**Density and volume per atom across crystals that contain antimony**

I ran PBE calculations in VASP 6.6.1 for 7 crystals that contain antimony, and the table collects the resulting density and volume per atom. The mean atomic mass in the table is not a calculated result. It follows directly from the formula.

```
crystal   structure  mean atomic mass (u)  density (g/cm³)  volume per atom (Å³)
In3SbAs2      I-4m2                   103             5.36                  31.8
Sb3C5         Pm-3m                    53             6.92                  12.8
Ga3BSb2      P4/mmm                    77             6.21                  20.7
AlIn2Sb3       R-3m                   104             6.14                  28.1
Sb3Se2       P6/mmm                   105             4.51                  38.6
Ti2CdSb3      P-4m2                    96             7.23                  22.0
SbP             P-1                    76             4.85                  26.1
```

- The largest volume per atom in the table belongs to Sb3Se2 (38.6 Å³), and the smallest to Sb3C5 (12.8 Å³).
- On the whole, the volume per atom rises along with the mean atomic mass: where the mean atomic mass is higher, the volume per atom is usually larger too.
- Ga3BSb2 and SbP are a case where the trend breaks. Although Ga3BSb2 has the higher mean atomic mass, at 77 u versus 76 u, its volume per atom is smaller, at 20.7 Å³ versus 26.1 Å³.
- AlIn2Sb3 and Sb3Se2 have nearly the same mean atomic mass (104 u and 105 u), but their volumes per atom differ clearly, at 28.1 Å³ and 38.6 Å³.

As is usual for PBE, the volumes here are probably slightly too large and the densities slightly too low.